## Summary of minimum direct gaps for crystals of three elements

For 15 crystals of three elements, the minimum direct gaps were calculated with PBE in GPAW. The results are given in the following table. It should be kept in mind that the mean atomic mass follows from the composition and was not calculated.

| crystal | mean atomic mass (u) | minimum direct gap (eV) |
|---|---|---|
| Ca3SiO (Imma) | 32.9 | 0.2 |
| CaMg7Si4 (P-43m) | 26.9 | 0.4 |
| ZrSi2C3 (P3m1) | 30.6 | 0.9 |
| Zr2GeO6 (Immm) | 39.0 | 1.0 |
| B4SbAs3 (P-43m) | 48.7 | 1.2 |
| Ag3BrCl2 (Immm) | 79.1 | 1.2 |
| In3BrCl2 (P-6m2) | 82.5 | 1.3 |
| WSnO5 (Pmm2) | 54.6 | 1.4 |
| Rb2PtS2 (Immm) | 86.0 | 1.8 |
| Ca2NF (R-3m) | 28.3 | 2.0 |
| GePbBr4 (C2/m) | 99.9 | 2.2 |
| LaNbO4 (Pmc2_1) | 49.3 | 3.0 |
| NaNO3 (R-3c) | 17.0 | 3.3 |
| HfSiO4 (P2) | 45.1 | 4.8 |
| Sr3HfF10 (Pmmm) | 45.1 | 5.1 |

The values of minimum direct gap do not follow those of mean atomic mass in any recognizable pattern here. For the 3 crystals in the table that contain calcium, the mean minimum direct gap amounts to 0.9 eV. The remaining crystals average 2.3 eV. The largest minimum direct gap in the table belongs to Sr3HfF10 (5.1 eV). The smallest belongs to Ca3SiO (0.2 eV).